The density, band gap and volume per atom in the following table are calculated values. They were obtained with PBE+D3(BJ) in Quantum ESPRESSO 7.5 for 6 crystals that contain phosphorus. The mean atomic mass in the table is not a result of the calculations. It follows directly from the chemical formula.

| crystal | density (g/cm³) | band gap (eV) | volume per atom (Å³) | mean atomic mass (u) |
|---|---|---|---|---|
| B6PN5 (Amm2) | 2.3 | 0.19 | 10.0 | 14 |
| GaB3P2N2 (Pmm2) | 2.9 | 0.28 | 13.5 | 24 |
| Al4B4As3PN4 (P-6m2) | 3.3 | 0.00 | 14.7 | 29 |
| CdPO3 (R3) | 3.8 | 1.40 | 16.9 | 38 |
| AuBiPF (P3m1) | 8.3 | 0.00 | 22.7 | 114 |
| Au4PF (P-43m) | 10.3 | 0.40 | 22.5 | 140 |

If you sort the crystals by density, the band gap column shows no clear pattern. Among the crystals in the table, 3 contain boron. Their mean band gap is 0.16 eV, compared with 0.60 eV for all others.